Below are 7 point defects in crystals that contain oxygen with their defect formation energy and maximum atomic spin moment. The values come from calculations with PBE, run in VASP.

```
crystal     crystal structure                                      defect  defect formation energy (eV)  max. spin moment of an atom (μB)
ZnAl2O4                spinel                Al vacancy, cell of 27 atoms                         11.30                              0.37
Hf3TiO8                 I-42m  Hf vacancy (8-fold site), cell of 23 atoms                         16.04                              0.33
AlInO3                    R3m                Al vacancy, cell of 34 atoms                         10.75                              0.49
Mn5O8                    C2/m   O vacancy (site 2 of 3), cell of 25 atoms                          0.81                              4.11
KLaTi2O6                 Amm2                Ti vacancy, cell of 29 atoms                         14.21                              0.62
Ba3Hf2SnO9              P-3m1  Ba vacancy (site 2 of 2), cell of 29 atoms                          8.60                              0.22
Y2TaNbO8                   C2           Nb interstitial, cell of 25 atoms                          3.51                              0.32
```

There is no clear link between the maximum atomic spin moment and the defect formation energy here. The maximum atomic spin moment ranges from 0.22 μB for the Ba vacancy in Ba3Hf2SnO9 to 4.11 μB for the O vacancy in Mn5O8.

All defects are neutral. Atoms are exchanged with the pure elements.